Calculated values, PBE+D3(BJ) in VASP: formation energies for 9 crystals that contain aluminium, one row per crystal. I took the mean atomic mass from the formula, not from the calculations.

```
crystal        structure  formation energy (eV/atom)  mean atomic mass (u)
Al5GaIn6Se6S6       P31m                      -0.611                  65.0
AlGa3In2As6         P31m                      -0.256                  76.3
ZnAl2SiO6          P-3m1                      -2.384                  24.3
Al2SeS               R3m                      -0.776                  41.2
AlAuNCl              R3m                       0.217                  68.4
Al2AsPSe4S4          P-4                      -0.432                  50.3
Al2CdSnO6          P-3m1                      -2.070                  38.1
Al2Ag2Se3S          P3m1                      -0.386                  67.3
Al2Ga5InTe8         P3m1                      -0.290                  96.1
```

Of all rows, AlAuNCl shows the highest formation energy, at 0.217 eV/atom. The lowest formation energy belongs to ZnAl2SiO6, at -2.384 eV/atom. I see a tendency for the formation energy to be higher where the mean atomic mass is higher. Al2Ga5InTe8 and AlAuNCl do not fit the trend: mean atomic mass 96.1 u against 68.4 u, yet formation energy -0.290 eV/atom against 0.217 eV/atom, so the formation energy of Al2Ga5InTe8 is lower.